I've put the band gaps of 15 crystals that contain aluminium into the table below. The figures come from HSEsol calculations run in VASP 6.6.1. The crystal structures themselves come from an earlier relaxation with r2SCAN. The mean atomic mass follows from the formula alone and needs no calculation of this kind.

| crystal | mean atomic mass (u) | band gap (eV) |
|---|---|---|
| AlGaBi2 (I-42d) | 128.7 | 0.0 |
| AlGaInBiSb4 (Aem2) | 113.4 | 0.0 |
| AlGaInBiSb4 (Ama2) | 113.4 | 0.0 |
| Al8Pt5Ru3 (Pm-3m) | 93.4 | 0.0 |
| AlIn2As3 (I-4m2) | 80.2 | 1.0 |
| AlGaSbAs (Pmm2) | 73.3 | 0.7 |
| AlRh (CsCl type) | 64.9 | 0.0 |
| MnAlSbS (R3m) | 58.9 | 1.2 |
| ZrHfAlN3 (P3m1) | 56.5 | 0.0 |
| AlInP2 (P-4m2) | 50.9 | 2.1 |
| Al2Ga3InP3N3 (P31m) | 42.7 | 0.0 |
| MgHfAl2O6 (R32) | 35.3 | 5.4 |
| YSc2AlN4 (Cm) | 32.7 | 1.4 |
| YAl3N4 (Pmmm) | 28.2 | 2.7 |
| AlN (rock salt) | 20.5 | 6.0 |

If you compare two crystals, the one with the higher mean atomic mass usually has the smaller band gap. Take AlIn2As3 and Al2Ga3InP3N3, which do not fit: the mean atomic mass of AlIn2As3 is higher (80.2 u, against 42.7 u for Al2Ga3InP3N3), whilst its band gap is larger (1.0 eV, against 0.0 eV). The same happens with AlGaSbAs and ZrHfAlN3. AlGaSbAs has the higher mean atomic mass, at 73.3 u compared with 56.5 u, and yet its band gap is larger, at 0.7 eV compared with 0.0 eV for ZrHfAlN3.